The 11 crystals that contain lanthanum considered here were each calculated with PBEsol, using GPAW 26.7.0, and their mean nearest-neighbour distance and density of states near the Fermi level are collected in the table.

\begin{tabular}{lrrr}
\hline
crystal & structure & mean nearest-neighbour distance (Å) & DOS within 0.2 eV of the Fermi level (states/eV per atom) \\
\hline
LaFeGe3 & I4mm & 2.4573 & 0.49 \\
Ca2LaPC & P4mm & 2.4708 & 0.11 \\
LaIrSi3 & I4mm & 2.5275 & 0.32 \\
LaCu5 & P6/mmm & 2.5812 & 0.66 \\
La2CuPdSi4 & Amm2 & 2.5999 & 0.45 \\
LaZn5 & P6/mmm & 2.6862 & 0.39 \\
CsLaSi4 & Pmmm & 2.7056 & 0.31 \\
LaRhPb3 & I4mm & 2.7943 & 0.38 \\
LaGaIn & P-6m2 & 2.8697 & 0.55 \\
LaPt2 & cubic Laves & 2.8987 & 0.38 \\
LaSb2 & Cmcm & 3.1587 & 0.52 \\
\hline
\end{tabular}

With a density of states near the Fermi level of 0.66 states/eV per atom, LaCu5 stands at the top of the set. Ca2LaPC stands at the bottom, with 0.11 states/eV per atom. The data do not indicate a systematic dependence of the mean nearest-neighbour distance on the density of states near the Fermi level.